Below are the Poisson's ratio, volume per atom and elastic constant C13 of 9 crystals that contain aluminium, all computed with PBEsol using VASP 6.6.1.

<table>
<tr><th>crystal</th><th>structure</th><th>Poisson's ratio</th><th>volume per atom (Å³)</th><th>C13 (GPa)</th></tr>
<tr><td>Al3Ru2</td><td>I4/mmm</td><td>0.25</td><td>13.464</td><td>122.5</td></tr>
<tr><td>TiAlAg</td><td>I4mm</td><td>0.28</td><td>15.927</td><td>96.4</td></tr>
<tr><td>Al5As2P3</td><td>I-4m2</td><td>0.27</td><td>21.415</td><td>61.4</td></tr>
<tr><td>AlGa2AsP2</td><td>I-4m2</td><td>0.25</td><td>21.057</td><td>58.3</td></tr>
<tr><td>Al2Fe</td><td>I4/mmm</td><td>0.20</td><td>12.469</td><td>111.1</td></tr>
<tr><td>Al5Sb3P2</td><td>R3m</td><td>0.27</td><td>25.558</td><td>34.5</td></tr>
<tr><td>YScAl2N4</td><td>R-3m</td><td>0.25</td><td>10.516</td><td>96.8</td></tr>
<tr><td>AlGaCO</td><td>P6_3mc</td><td>0.29</td><td>10.561</td><td>78.2</td></tr>
<tr><td>GaAlN2</td><td>I-42d</td><td>0.26</td><td>10.914</td><td>152.3</td></tr>
</table>

In most cases, a crystal with a larger volume per atom has a lower elastic constant C13. One exception is Al3Ru2 compared with AlGaCO: a larger volume per atom (13.464 Å³ against 10.561 Å³), but a higher elastic constant C13 (122.5 GPa against 78.2 GPa). Likewise, GaAlN2 has a larger volume per atom than YScAl2N4 (10.914 Å³ against 10.516 Å³), yet its elastic constant C13 is higher, at 152.3 GPa against 96.8 GPa. Of the crystals, 3 contain phosphorus. Their mean elastic constant C13 is 51.4 GPa, against 109.5 GPa for the others.